**The surface energy and mean nearest-neighbour distance of films with (111) faces**

The table below lists the surface energy and mean nearest-neighbour distance of 6 films with (111) faces, calculated with EAM in LAMMPS.

| crystal | crystal structure | film | surface energy (J/m²) | mean nearest-neighbour distance (Å) |
|---|---|---|---|---|
| Ag(111) | fcc | 18.7 Å | 0.6 | 2.8791 |
| Al3Ag(111) | Cu3Au type | 9.4 Å | 1.0 | 2.8192 |
| Ag3Pt(111) | Cu3Au type | 6.9 Å | 1.2 | 2.7584 |
| Al3Ni(111) | Cu3Au type | 8.9 Å | 1.3 | 2.6168 |
| Fe3Pd(111) | Cu3Au type | 8.6 Å | 1.4 | 2.5738 |
| Nb(111) | bcc | 7.6 Å | 2.5 | 2.6542 |

In most cases, a crystal with a larger mean nearest-neighbour distance has a lower surface energy, though this should be read as a tendency rather than a strict rule. The tendency does not hold for Nb(111) and Al3Ni(111). With a larger mean nearest-neighbour distance (2.6542 Å against 2.6168 Å), Nb(111) still has a higher surface energy (2.5 J/m² against 1.3 J/m²). If we separate out the 3 crystals that contain silver, their mean surface energy comes to 0.9 J/m², compared with 1.7 J/m² for the others.